**Calculated net spin moments per atom for crystals that contain oxygen**

We calculated net spin moments per atom for 8 crystals that contain oxygen with WC in FLEUR, and the results are collected in the table below. The geometries were taken as relaxed with PBEsol, a different method from the one used for these results. The average atomic mass needs no calculation of this kind, since the formula fixes it.

| crystal | structure | net moment per atom (μB) | mean atomic mass (u) |
|---|---|---|---|
| GeNi2O4 | spinel | 0.571 | 36.29 |
| LiNiO2 | C2/m | 0.250 | 24.41 |
| Ni2CuO4 | spinel | 0.114 | 34.99 |
| LaCrO3 | cubic perovskite | 0.598 | 47.78 |
| CrO2 | fluorite | 0.667 | 28.00 |
| AlFeBi2O6 | R3 | 0.500 | 59.68 |
| Gd2O3 | P-4m2 | 2.800 | 72.50 |
| CrPtO2 | C2/m | 0.000 | 69.77 |

Knowing the mean atomic mass of a crystal here tells you little about its net spin moment per atom. Of all the crystals listed, Gd2O3 has the largest net spin moment per atom (2.800 μB) and CrPtO2 the smallest (0.000 μB).